Crystals of the Cu3Au type: calculated density of states near the Fermi level and elastic constant C44

Below, 7 crystals of the Cu3Au type are listed together with their density of states near the Fermi level and elastic constant C44, which were obtained from r2SCAN+rVV10 calculations in VASP. The mean atomic mass in the table is not a result of the calculations but follows from the formula.

```
crystal  DOS within 0.2 eV of the Fermi level (states/eV per atom)  mean atomic mass (u)  C44 (GPa)
Ni3Ge                                                         0.58                 62.18     124.24
ScPd3                                                         0.59                 91.05      93.49
ScIn3                                                         0.46                 97.35      25.53
ZrCd3                                                         0.75                107.11      59.53
Ru3W                                                          0.84                121.76     250.77
HfRh3                                                         0.78                121.81     168.05
Ag3Hg                                                         0.25                131.05      39.90
```

The lowest elastic constant C44 was calculated for ScIn3 and the highest for Ru3W, with values of 25.53 GPa and 250.77 GPa respectively. Crystals with a higher elastic constant C44 tend to have a higher density of states near the Fermi level as well. An exception is found in Ni3Ge and ZrCd3: the elastic constant C44 of Ni3Ge is higher (124.24 GPa against 59.53 GPa), yet its density of states near the Fermi level is lower (0.58 states/eV per atom against 0.75 states/eV per atom).